To get a feel for how such data can be read, we start from a table of 9 iron-doped crystals. Their change in volume per atom and distance to the site's neighbours were calculated with PBE in GPAW 26.7.0.

| crystal | crystal structure | defect | change in volume (%) | mean distance to neighbours (Å) |
|---|---|---|---|---|
| CoGe | P2_13 | Fe-doped, cell of 32 atoms | 0.3 | 2.6600 |
| AlGa2SbAs2 | P3m1 | Fe-doped, cell of 24 atoms | -1.5 | 2.4917 |
| In2BAs2P | I-4m2 | Fe-doped, cell of 30 atoms | 1.7 | 2.4825 |
| MgZnSe2 | P-4m2 | Fe-doped, cell of 32 atoms | -1.0 | 2.4699 |
| AlGa3InAs5 | R3m | Fe-doped, cell of 30 atoms | -0.7 | 2.4248 |
| GaAs | wurtzite | Fe-doped, cell of 36 atoms | -0.4 | 2.4207 |
| Si3Ge4Pb | Amm2 | Fe-doped, cell of 32 atoms | -3.2 | 2.3671 |
| Co3O4 | Fd-3m | Fe-doped, cell of 28 atoms | 0.5 | 1.9420 |
| SiGeO4 | Cmmm | Fe-doped, cell of 24 atoms | 1.6 | 1.8912 |

For these crystals, the change in volume per atom varies without any clear link to the distance to the site's neighbours. If we sort the table by change in volume per atom, Fe-doped In2BAs2P comes out on top with 1.7 %, and Fe-doped Si3Ge4Pb sits at the bottom with -3.2 %.